I ran HSE06@PBE calculations in GPAW 26.7.0 for 20 films that contain germanium and collected their electron affinity, ionisation energy and minimum direct gap in the table below. The structures were relaxed beforehand with PBEsol, not with the method used here.

```
crystal	crystal structure	film	electron affinity (eV)	ionisation energy (eV)	minimum direct gap (eV)
Zn2GeO4(110)	I-42d	10.1 Å	5.826	9.29	3.506
Zn2GeSn2O8(100)	C2/m	15.6 Å	5.192	8.64	3.624
Ga2SiGeO7(010)	Cm	12.4 Å	4.440	8.97	4.667
Ge4Sn2Te3Se3(010)	Cm	18.8 Å	3.984	4.56	0.711
Ge4Te2SeS(010)	Cm	6.0 Å	3.979	5.01	1.244
HfGeTe4(110)	Cmc2_1	7.7 Å	3.921	5.13	1.228
Ge3Sn3Te3SeS2(010)	Cm	18.6 Å	3.920	4.70	0.775
Zr3Ge2O10(001)	–	8 Å, Ge at the surface	3.887	8.30	4.412
Ge2SnTe3(010)	Cm	4.2 Å	3.643	4.49	1.109
Si3GeH(010)	–	13 Å, H-capped, H at the surface	3.592	4.74	1.289
HfGeO4(001)	I4_1/a	10.4 Å	3.243	8.88	5.803
Li2ZnGeO4(010)	C2/m	7.3 Å	3.196	7.22	4.084
Si5Ge(100)	I-4m2	5.8 Å, H-capped	3.003	5.19	2.188
SiGe(001)	C2/c	5.6 Å, H-capped	2.880	5.69	2.837
ZrGeO4(100)	C2/m	11.2 Å	2.827	8.10	5.505
K3AuGe4(100)	Pmmn	16.4 Å	2.700	3.31	0.703
Li2GeO3(110)	Cmc2_1	14.3 Å	2.150	7.37	5.256
Ge2SnC3(010)	Imm2	10.0 Å, H-capped	2.017	4.80	2.779
Na3AlGeSe(010)	Ima2	13.8 Å	1.906	2.87	1.207
K2GeF6(10-10)	P-3m1	9.7 Å	0.919	9.23	8.333
```

Set side by side, the ionisation energies and electron affinities of these crystals show no clear pattern.